### Calculated mean nearest-neighbour distance and longitudinal speed of sound, crystals of space group Cm

Calculated values of mean nearest-neighbour distance and longitudinal speed of sound for 14 crystals of space group Cm are given below. All runs used MACE-MPA-0 in MACE 0.3.16.

| crystal | mean nearest-neighbour distance (Å) | longitudinal speed of sound (km/s) |
|---|---|---|
| YAl3P2N2 | 2.0736 | 6.6 |
| TaNb3N4O4 | 1.9617 | 6.9 |
| La4S5O | 2.6821 | 4.3 |
| LuAlGa2O6 | 1.8724 | 6.1 |
| AlGa2InSb4 | 2.7008 | 3.9 |
| AlGaCd3SnO8 | 2.0215 | 5.5 |
| MgZn6CdO8 | 2.0085 | 5.6 |
| GaIn4Sb4N | 2.5196 | 3.5 |
| Al2Ga2InAs4P | 2.4613 | 5.1 |
| GaCd2CuTe4 | 2.6913 | 3.2 |
| Zr5Se3S | 2.7383 | 4.7 |
| MgBe3O4 | 1.6901 | 9.9 |
| Al5GaP3N3 | 2.0699 | 7.3 |
| Na4Mg4SbP3 | 2.6592 | 4.7 |

A higher longitudinal speed of sound tended to go with a smaller mean nearest-neighbour distance in this table. One case ran the other way: Zr5Se3S, with the higher longitudinal speed of sound (4.7 km/s against 3.5 km/s for GaIn4Sb4N), had a mean nearest-neighbour distance of 2.7383 Å, larger than the 2.5196 Å of GaIn4Sb4N. Zr5Se3S came out with the largest mean nearest-neighbour distance (2.7383 Å), while MgBe3O4 had the smallest mean nearest-neighbour distance (1.6901 Å).